### Computed surface energy and mean nearest-neighbour distance for films that contain platinum

The table lists the surface energy and mean nearest-neighbour distance of 9 films that contain platinum, calculated with EAM in LAMMPS.

| crystal | crystal structure | film | surface energy (J/m²) | mean nearest-neighbour distance (Å) |
|---|---|---|---|---|
| Fe3Pd2Pt(110) | P4/mmm | 7.7 Å | 2.020 | 2.58 |
| CoPt(101) | P4/mmm | 6.5 Å | 2.406 | 2.56 |
| NiPt(110) | P4/mmm | 5.8 Å | 2.476 | 2.55 |
| Fe3Ni2Pt(100) | Cmmm | 3.6 Å | 2.166 | 2.51 |
| Fe2Ni9Pt(0001) | P-3m1 | 6.2 Å | 1.717 | 2.49 |
| Fe3CoNiPt(010) | Amm2 | 7.4 Å | 2.148 | 2.48 |
| Ni6Pt(11-20) | R-3m | 3.8 Å | 2.230 | 2.47 |
| Ni2Pt(10-11) | P-3m1 | 6.4 Å | 2.368 | 2.47 |
| FeNi2Pt2(10-11) | R-3m | 4.6 Å | 2.194 | 2.46 |

NiPt(110) shows the highest surface energy in the table, 2.476 J/m², while Fe2Ni9Pt(0001) shows the lowest, 1.717 J/m². For these crystals, the mean nearest-neighbour distance and the surface energy appear unrelated. Of the crystals in the table, 5 contain iron. Their mean surface energy is 2.049 J/m², while the others average 2.370 J/m².